Computed mean nearest-neighbour distance and minimum direct gap for films that contain iodine

The table lists mean nearest-neighbour distance and minimum direct gap for 10 films that contain iodine. We compute all values with PBEsol in Quantum ESPRESSO.

| crystal | crystal structure | film | mean nearest-neighbour distance (Å) | minimum direct gap (eV) |
|---|---|---|---|---|
| RbI(001) | – | 8 Å, Rb at the surface | 3.557 | 3.8 |
| Rb2KI3(001) | – | 10 Å, Rb at the surface | 3.496 | 4.0 |
| Cs2IF(100) | P4/mbm | 13.1 Å | 3.045 | 2.7 |
| BaSrI2F2(11-20) | R-3m | 6.4 Å | 2.820 | 3.3 |
| Mg2AsI(11-20) | P3m1 | 8.2 Å | 2.642 | 1.3 |
| PtI2(010) | P2_1/c | 8.5 Å | 2.587 | 0.7 |
| Hg2AsI(11-20) | R3m | 6.8 Å | 2.585 | 1.6 |
| Cu2HgI4(101) | I-42m | 10.8 Å | 2.552 | 1.0 |
| NaIO4(001) | I4_1/a | 11.7 Å | 1.908 | 2.0 |
| AgIO4(100) | I-42m | 7.8 Å | 1.895 | 0.3 |

The minimum direct gap and the mean nearest-neighbour distance tend to rise together here: a larger minimum direct gap usually comes with a larger mean nearest-neighbour distance. Compare NaIO4(001) with PtI2(010): the minimum direct gap of NaIO4(001) is larger (2.0 eV against 0.7 eV), and still its mean nearest-neighbour distance is smaller, at 1.908 Å against 2.587 Å. RbI(001) has the largest mean nearest-neighbour distance in the table, at 3.557 Å, and AgIO4(100) the smallest, at 1.895 Å.